**Crystals that contain tin: formation energy and density of states near the Fermi level**

The table below lists the formation energy and density of states near the Fermi level of 12 crystals that contain tin, all of which I calculated with PBE in SIESTA.

\begin{tabular}{lrrr}
\hline
crystal & structure & formation energy (eV/atom) & DOS within 0.2 eV of the Fermi level (states/eV per atom) \\
\hline
Si3Ge2Sn5 & R3m & 0.1190 & 0.098 \\
La6ZnSnC2 & P4/mmm & -0.2829 & 0.954 \\
Cu3Ag3Sn2 & Amm2 & 0.0553 & 0.295 \\
MgCuSn & half-Heusler & -0.1370 & 0.349 \\
HfAgSn & half-Heusler & 0.2603 & 0.564 \\
Li2Au2Sn2Sb3As & Fmm2 & -0.1461 & 0.188 \\
MgSnTeC & R3m & 0.3226 & 0.180 \\
HfSnS4 & P-4m2 & -0.8873 & 0.123 \\
CuAuPd2Sn2 & P-3m1 & -0.2486 & 0.288 \\
SiGe2Sn & P3m1 & 0.1038 & 0.070 \\
Li2Ag2Sn2Sb3As & Fmm2 & -0.1327 & 0.166 \\
Ag2SnBi & P-6m2 & 0.1754 & 0.386 \\
\hline
\end{tabular}

Of the crystals listed, MgSnTeC has the highest formation energy, 0.3226 eV/atom, and HfSnS4 the lowest, -0.8873 eV/atom. In this table the formation energy and the density of states near the Fermi level show no clear relation.